Here we look at 18 crystals of space group P-3m1 that contain chlorine. Their formation energy and band gap were calculated in GPAW with PBEsol, and the table below shows the results. The column with the mean atomic mass is derived from the formula and does not come from the calculations.

| crystal | formation energy (eV/atom) | mean atomic mass (u) | band gap (eV) |
|---|---|---|---|
| CsRbCl2 | -1.9839 | 72 | 4.891 |
| Ca2NCl | -1.5897 | 32 | 2.084 |
| Rb4TiPtCl12 | -1.5779 | 56 | 1.804 |
| Rb2LiRhCl6 | -1.5159 | 49 | 1.599 |
| K2AgCl3 | -1.4550 | 49 | 2.709 |
| Cs2GaCuCl6 | -1.4178 | 61 | 0.802 |
| Li2CuCl3 | -1.3383 | 31 | 2.309 |
| Na2HgCl3 | -1.2562 | 59 | 0.000 |
| K2AuCl3 | -1.2539 | 64 | 1.340 |
| CsAgCl2 | -1.1379 | 78 | 2.493 |
| NaAgCl2 | -1.1338 | 50 | 1.459 |
| Sc3Ge2Cl | -1.0001 | 53 | 0.000 |
| Sc3Si2Cl | -0.9026 | 38 | 0.000 |
| In2CuCl3 | -0.5812 | 67 | 0.000 |
| In2AuCl3 | -0.4383 | 89 | 0.949 |
| Ag2AuCl3 | -0.2082 | 87 | 0.000 |
| Cu2AuCl3 | -0.1541 | 72 | 0.000 |
| CuAu2Cl3 | 0.0028 | 94 | 0.000 |

- There is a general tendency in the table for the band gap to decrease as the formation energy increases.
- Not every pair follows the trend. Compare In2AuCl3 and Na2HgCl3: the formation energy is -0.4383 eV/atom for In2AuCl3 and -1.2562 eV/atom for Na2HgCl3, while the band gap is 0.949 eV and 0.000 eV, so here the band gap is larger for the crystal whose formation energy is higher.
- The 3 crystals that contain rubidium have a mean band gap of 2.765 eV, while the others average 0.943 eV.

Keep in mind that these calculations say nothing about whether every crystal here can be made, and some are known only on paper.